Crystals that contain niobium compared by density, maximum zone-centre phonon frequency without LO shift and minimum optical phonon frequency

This entry covers 7 crystals that contain niobium. Their density, maximum zone-centre phonon frequency without LO shift and minimum optical phonon frequency come from PET-OMAD-S calculations run in UPET 0.3.1.

```
crystal           density (g/cm³)  max. phonon at Γ, no LO shift (cm⁻¹)  min. optical phonon at Γ (cm⁻¹)
Nb4CN3 (R-3m)                8.26                                 669.8                            108.3
TaNbN (P3m1)                12.04                                 569.6                            102.5
Nb6AlAs (Pm-3)               8.15                                 287.8                             98.3
NbCu3S4 (P-43m)              4.28                                 422.3                             87.3
Nb3VCN3 (Pmm2)               7.80                                 637.2                           −109.2
HfNb3CN3 (Pm-3m)             9.80                                 543.9                           −118.9
TaNbRuN3 (Amm2)             11.05                                 580.4                           −149.5
```

Sorting the crystals by density does not bring any clear order into the maximum zone-centre phonon frequency without LO shift. The density ranges from 4.28 g/cm³ for NbCu3S4 up to 12.04 g/cm³ for TaNbN. Although the density is almost the same for Nb4CN3 and Nb6AlAs, at 8.26 g/cm³ and 8.15 g/cm³, the maximum zone-centre phonon frequency without LO shift differs clearly: 669.8 cm⁻¹ against 287.8 cm⁻¹. In this table, a negative frequency stands for an imaginary one. An imaginary frequency means the structure is not stable in this form.